### Films with (11-20) faces: calculated surface energy, mean nearest-neighbour distance and ionisation energy

Calculated surface energy, mean nearest-neighbour distance and ionisation energy are given below for 15 films with (11-20) faces. All values were obtained with PBE using the unnamed plane-wave code.

```
crystal              crystal structure    film  surface energy (J/m²)  mean nearest-neighbour distance (Å)  ionisation energy (eV)
AuGe2SbTe5(11-20)                 P3m1   6.5 Å                   0.23                                 2.73                     4.4
HgZnTe2(11-20)                     R3m  11.3 Å                   0.14                                 2.70                     5.1
Ga3InSb2As2(11-20)                P3m1  10.7 Å                   0.28                                 2.56                     4.7
GaInSbP(11-20)                     R3m   6.4 Å                   0.33                                 2.54                     4.9
Zn2Hg2TeSe2S(11-20)                R3m   6.4 Å                   0.13                                 2.48                     5.5
Mg3HgSeS3(11-20)                  P3m1   6.2 Å                   0.43                                 2.44                     5.9
BeCdTeSe(11-20)                   P3m1  12.5 Å                   0.20                                 2.37                     5.5
Al2Ga3P5(11-20)                    R3m   7.8 Å                   0.80                                 2.35                     5.6
GaP(11-20)                    wurtzite   5.8 Å                   0.70                                 2.35                     5.7
InBP2(11-20)                      P3m1   7.3 Å                   0.01                                 2.10                     4.8
Al2PN(11-20)                      P3m1   8.7 Å                   0.28                                 1.99                     5.1
La2AlFeO6(11-20)                   R-3   5.5 Å                   0.81                                 1.97                     4.4
Li2NbBiO6(11-20)                   R-3  10.5 Å                   0.84                                 1.96                     7.1
AlN(11-20)                    wurtzite   4.7 Å                   2.29                                 1.83                     5.4
BN(11-20)                     wurtzite  12.8 Å                   2.17                                 1.53                     6.7
```

AlN(11-20) has the highest surface energy in the table, at 2.29 J/m², while InBP2(11-20) has the lowest, at 0.01 J/m². Where the surface energy is higher, the mean nearest-neighbour distance is usually smaller, although the relation is not strict. GaInSbP(11-20) and InBP2(11-20) run against this trend. The surface energy of GaInSbP(11-20) is higher (0.33 J/m² versus 0.01 J/m²), while its mean nearest-neighbour distance is larger (2.54 Å versus 2.10 Å).